This table gives calculated values, not measured ones: the work function, surface energy and band gap of 17 films that contain aluminium, obtained with LDA in Quantum ESPRESSO.

| crystal | crystal structure | film | work function (eV) | surface energy (J/m²) | band gap (eV) |
|---|---|---|---|---|---|
| Al3Co(111) | Cu3Au type | 4.3 Å | 4.67 | 1.2 | 0.00 |
| Al2Cu(100) | I4/mcm | 8.9 Å | 4.36 | 1.6 | 0.00 |
| TiAlO3(11-20) | R3c | 9.8 Å | 3.94 | 1.8 | 0.00 |
| Ti3AlCu2(010) | Pmmn | 16.7 Å | 4.02 | 2.4 | 0.00 |
| AlCo(110) | CsCl type | 3.9 Å | 4.95 | 2.7 | 0.00 |
| AlCo2Pb2(10-10) | P-3m1 | 6.9 Å | 4.13 | 1.7 | 0.00 |
| AlGaSbAs(11-20) | R3m | 6.2 Å | 5.13 | 0.8 | 0.00 |
| Al2CoRu(100) | P2_1 | 9.3 Å | 4.70 | 3.1 | 0.00 |
| ZnAl4Pt(100) | I422 | 9.2 Å | 4.27 | 1.3 | 0.00 |
| TiAl2(010) | Cmmm | 17.9 Å | 4.49 | 1.8 | 0.00 |
| VAlFeCo(110) | F-43m | 5.9 Å | 4.98 | 2.7 | 0.00 |
| Li3AlMo2O6(100) | C2/m | 13.5 Å | 4.35 | 2.7 | 0.00 |
| Zr2AlC(11-20) | P6_3/mmc | 4.9 Å | 3.75 | 2.3 | 0.00 |
| Al5Ni2Cu2Pt(11-20) | P3m1 | 7.9 Å | 4.78 | 1.7 | 0.00 |
| Al2GaAsN2(100) | I-4m2 | 10.1 Å | 3.94 | 0.9 | 0.00 |
| AlIr(110) | CsCl type | 10.5 Å | 5.28 | 2.2 | 0.00 |
| AlRu(110) | CsCl type | 12.5 Å | 4.99 | 2.6 | 0.00 |

Across these crystals, knowing the surface energy tells little about the work function.